The table below lists the maximum atomic spin moment and gap between filled and empty levels of 8 point defects in crystals that contain silicon, all calculated at the HSE03 level with VASP. The calculations start from structures that had been relaxed with PBEsol.

```
crystal     crystal structure                                      defect  max. spin moment of an atom (μB)  gap between filled and empty levels (eV)
Si2GeN4                P2_1/m                  Ga-doped, cell of 28 atoms                             0.274                                      0.00
Si3N4                  P6_3/m                Si vacancy, cell of 27 atoms                             0.772                                      0.00
TiSiC2                    R3m                Ti vacancy, cell of 27 atoms                             0.385                                      0.00
SiGe5N8                    Pm  Ge vacancy (site 3 of 5), cell of 27 atoms                             0.796                                      0.00
SiGe2Sn3N8               C2/m                  In-doped, cell of 28 atoms                             0.153                                      0.00
Si                       Cmcm  Si vacancy (site 2 of 3), cell of 59 atoms                             0.000                                      0.20
HfSiO4                  F-43m                  Ag-doped, cell of 24 atoms                             0.217                                      0.46
SiGeN2O                  P2_1                                     16.7% B                             0.413                                      0.58
```

Knowing the gap between filled and empty levels of a crystal in this set would tell one little about its maximum atomic spin moment. The extremes of maximum atomic spin moment are found in the Ge vacancy in SiGe5N8 (0.796 μB) and the Si vacancy in Si (0.000 μB).